# Table of density of states near the Fermi level and Fermi velocity for crystals that contain bismuth

Calculations with LDA in Elk 10.4.9 gave the density of states near the Fermi level and Fermi velocity of the 13 crystals that contain bismuth shown below. The crystal structures were relaxed beforehand with PBEsol.

```
crystal,DOS within 0.2 eV of the Fermi level (states/eV per atom),mean Fermi velocity (×10⁵ m/s)
LaBi (rock salt),0.15,5.0
LuBi (rock salt),0.15,7.5
YBi (rock salt),0.15,7.4
ScBi (rock salt),0.20,6.3
InBiS2 (P-6m2),0.23,4.0
LiBi (P4/mmm),0.32,13.1
NaBi (P4/mmm),0.36,11.0
AlBBiAs (P3m1),0.38,8.7
CsBi (P4/mmm),0.44,8.7
PtBi (NiAs type),0.46,9.0
InBi (rock salt),0.64,10.9
ThBi (CsCl type),1.07,3.8
ThBi (R-3m),1.07,5.4
```

The data give no clear trend of density of states near the Fermi level with Fermi velocity.